**Ionisation energy and minimum direct gap of films that contain sulfur**

This table gives calculated values of ionisation energy and minimum direct gap for 14 films that contain sulfur. The calculations were done with PBE0@PBE in GPAW 26.7.0. Before these calculations, the crystal structures were relaxed with a different method, LDA.

| crystal | crystal structure | film | ionisation energy (eV) | minimum direct gap (eV) |
|---|---|---|---|---|
| MgZn2SeS2(010) | – | 12 Å, Se at the surface | 6.7 | 4.063 |
| ZnCd2Te2S(010) | Imm2 | 8.6 Å | 5.9 | 2.534 |
| Li2Bi2Se3S(100) | Imm2 | 11.2 Å | 5.5 | 1.952 |
| LiAgS(100) | Cmcm | 4.5 Å | 6.7 | 4.270 |
| Ge3S2O4(101) | – | 7 Å, S at the surface | 7.2 | 2.628 |
| BaS(110) | rock salt | 17.8 Å | 4.9 | 3.442 |
| SiS2(110) | I-42d | 9.5 Å | 7.8 | 4.178 |
| MgZn2TeS2(010) | – | 12 Å, Te at the surface | 5.4 | 2.782 |
| Ga2S3(010) | Cc | 9.5 Å | 7.2 | 3.798 |
| ZnCdHgS3(010) | Imm2 | 5.9 Å | 6.6 | 3.123 |
| NaAlSeS(11-20) | R3m | 16.2 Å | 5.9 | 3.687 |
| MgZn2S3(010) | – | 12 Å, S at the surface | 7.2 | 4.616 |
| IrSbS(100) | Pmn2_1 | 3.8 Å | 5.6 | 1.450 |
| Si4SO7(110) | – | 12 Å, S at the surface | 8.3 | 5.264 |

As a rule, crystals with a larger minimum direct gap also have a higher ionisation energy, though there are exceptions. Not every pair follows this. The ionisation energy of BaS(110) (4.9 eV) is lower than that of ZnCd2Te2S(010) (5.9 eV), even though BaS(110) has a larger minimum direct gap, 3.442 eV against 2.534 eV. The highest ionisation energy in this table is that of Si4SO7(110), 8.3 eV, while the lowest is that of BaS(110), 4.9 eV.